### Calculated minimum direct gaps of crystals that contain oxygen

Calculated values of minimum direct gaps for 8 crystals that contain oxygen follow. Method: HSE06@PBE. Program: GPAW. All calculations use structures relaxed earlier with r2SCAN. The formula, not the calculation, gives the mean atomic mass.

\begin{tabular}{lrr}
\hline
crystal & minimum direct gap (eV) & mean atomic mass (u) \\
\hline
NaZnCO3F (P-6m2) & 3.9 & 23.91 \\
ZrSi2GeO8 (C2) & 6.5 & 29.00 \\
ZrGeO4 (I4\_1/a) & 6.1 & 37.98 \\
LaYMgO4 (I4mm) & 4.7 & 45.16 \\
Y2TaNbO8 (P2) & 5.9 & 48.30 \\
In2O3 (Pnma) & 1.5 & 55.53 \\
ZnCdW2O8 (P2) & 4.8 & 56.12 \\
Ta2O5 (Pmmn) & 4.7 & 63.13 \\
\hline
\end{tabular}

In this table, the minimum direct gap does not follow the mean atomic mass in any clear way. For In2O3 the mean atomic mass is 55.53 u and the minimum direct gap is 1.5 eV. For ZnCdW2O8 they are 56.12 u and 4.8 eV, so only the minimum direct gap differs clearly. The minimum direct gap is largest for ZrSi2GeO8 and smallest for In2O3, at 6.5 eV and 1.5 eV.